The table below lists the maximum shift of a host atom and outward shift of the neighbours of 10 titanium vacancies, all calculated with GFN1-xTB in tblite.

| crystal | crystal structure | defect | max. shift of a host atom (Å) | mean outward shift of neighbours (Å) |
|---|---|---|---|---|
| ZrTi5N6 | C2/m | Ti vacancy (site 2 of 3), cell of 35 atoms | 0.17 | 0.116 |
| Ti2CN | R-3m | Ti vacancy, +1.5% biaxial strain in the (0001) plane, cell of 27 atoms | 0.14 | 0.110 |
| TiN | I4/mmm | Ti vacancy, +0.75% biaxial strain in the (001) plane, cell of 53 atoms | 0.12 | 0.108 |
| Ti5CN4 | C2/m | Ti vacancy (next to 2 C and 4 N), cell of 29 atoms | 0.11 | 0.089 |
| Ti2C | Fd-3m | Ti vacancy, cell of 23 atoms | 0.08 | 0.076 |
| TiC | rock salt | Ti vacancy, cell of 31 atoms | 0.07 | 0.066 |
| Ti4CN3 | P4/mmm | Ti vacancy (next to 4 C and 2 N), cell of 31 atoms | 0.09 | 0.044 |
| Ti8CN3 | P-4m2 | Ti vacancy (site 3 of 4), cell of 23 atoms | 0.10 | 0.026 |
| TiSi3C4 | Pmm2 | Ti vacancy, cell of 31 atoms | 0.77 | -0.202 |
| TiSe2 | – | Ti vacancy, sheet, cell of 35 atoms | 0.51 | -0.291 |

In this table, the maximum shift of a host atom and the outward shift of the neighbours show no clear relation to each other. The outward shift of the neighbours spans a range from -0.291 Å for the Ti vacancy in TiSe2 to 0.116 Å for the Ti vacancy in ZrTi5N6.